For 16 point defects in crystals that contain sulfur I calculated the defect formation energy and maximum gap near the Fermi level with LDA, using VASP, and the following table sets out the results.

| crystal | crystal structure | defect | defect formation energy (eV) | max. gap near the Fermi level (eV) |
|---|---|---|---|---|
| ZnS | zinc blende | S vacancy, cell of 31 atoms | 3.9 | 2.4 |
| ZrS2 | – | S-on-Zr antisite, sheet, cell of 36 atoms | 8.4 | 1.2 |
| MoS2 | – | S vacancy, sheet, cell of 35 atoms | 3.3 | 1.1 |
| AlGa2InS6 | R3 | Li interstitial, cell of 31 atoms | -1.2 | 1.1 |
| Mg2Zn3CdS6 | P3m1 | Mg-on-Zn antisite (site 1 of 3), cell of 36 atoms | -1.3 | 1.8 |
| Ge4SN4O | Cm | Ge vacancy (4-fold site), cell of 29 atoms | 10.7 | 2.1 |
| SnPbSeS | – | Sn-on-Pb antisite, sheet, cell of 36 atoms | 0.1 | 1.1 |
| Pt3Se5S | – | Pt vacancy (next to 2 S and 4 Se), sheet, cell of 26 atoms | 3.0 | 0.3 |
| WS2 | – | W vacancy, sheet, cell of 35 atoms | 7.2 | 1.0 |
| Sb4Te3S3 | C2/m | Te vacancy (3-fold site), cell of 29 atoms | 1.3 | 0.3 |
| Hg2SeS | P-4m2 | Se vacancy, cell of 31 atoms | 2.0 | 0.4 |
| Cd2SeS | Pmn2_1 | Se-on-S antisite, cell of 32 atoms | 0.3 | 0.6 |
| CdHgSeS | R3m | Se vacancy, cell of 27 atoms | 1.5 | 1.0 |
| FeH2SO5 | C2/c | O vacancy (3-fold site), cell of 35 atoms | 3.2 | 0.8 |
| ZnCd3S4 | Cm | Li interstitial, cell of 33 atoms | -0.1 | 1.1 |
| HfSeS | – | Se-on-S antisite (site 1 of 3), sheet, cell of 27 atoms | 0.6 | 0.5 |

Among the 3 crystals that contain zinc, the maximum gap near the Fermi level averages 1.8 eV. Among the others it averages 0.9 eV. Here maximum gap near the Fermi level and defect formation energy do not follow each other in any obvious way.

The defects are neutral, and their energies are for atoms exchanged with the pure elements.